Here are 12 crystals that contain silicon, each with its volume per atom and density of states near the Fermi level. The numbers come from calculations with r2SCAN, run in VASP 6.6.1.

```
crystal            volume per atom (Å³)  DOS within 0.2 eV of the Fermi level (states/eV per atom)
HfTiSi3Ge (C2)                    15.47                                                       0.32
ZrSi3Ge4 (Pmm2)                   23.39                                                       0.06
TiTaSiGe (Pmmn)                   15.69                                                       0.42
CoNi2AuSi4 (Pm)                   12.94                                                       0.29
Si3C2 (Imm2)                      11.87                                                       0.30
Al2Co4Si3Ge (Cm)                  12.30                                                       0.29
V3Si (P6_3/mmc)                   13.09                                                       0.80
NiPtIr2Si4 (Pm)                   13.99                                                       0.22
Ti5AlSiC3 (R3m)                   12.77                                                       0.33
HfCo2PdSi4 (Pm)                   13.60                                                       0.39
Si2Ge2SnC (Cm)                    18.85                                                       0.12
ZrTi2NbSi4 (Pmm2)                 15.97                                                       0.54
```

There is no clear link between the density of states near the Fermi level and the volume per atom in these crystals.